# Crystals of three elements: density and mean nearest-neighbour distance

The table lists the density and mean nearest-neighbour distance of 13 crystals of three elements, calculated with SevenNet-0 in SevenNet.

```
crystal            density (g/cm³)  mean nearest-neighbour distance (Å)
Co2PI (P-6m2)                 6.79                                 2.43
AlInO3 (Cm)                   5.35                                 1.92
Hf4Ni7Ge6 (Im-3m)            10.62                                 2.53
Mg2SeS (P6_3mc)               2.65                                 2.51
NbNiSi (P4/nmm)               6.37                                 2.44
K2CuF4 (I4/mmm)               3.25                                 2.21
MgIn2S4 (spinel)              3.94                                 2.53
CdAuP3 (C2/m)                 6.53                                 2.33
CaPd2As2 (I4/mmm)             6.85                                 2.68
Mg5ZnS6 (C2/m)                2.98                                 2.59
AlGa2N3 (P6_3mc)              5.08                                 1.93
In4CuAg (I422)                7.94                                 2.89
ZrHfO4 (Pnc2)                 7.28                                 2.06
```

At 2.89 Å, the mean nearest-neighbour distance of In4CuAg is the largest in the table. That of AlInO3, at 1.92 Å, is the smallest. No clear link between the density and the mean nearest-neighbour distance appears in these data.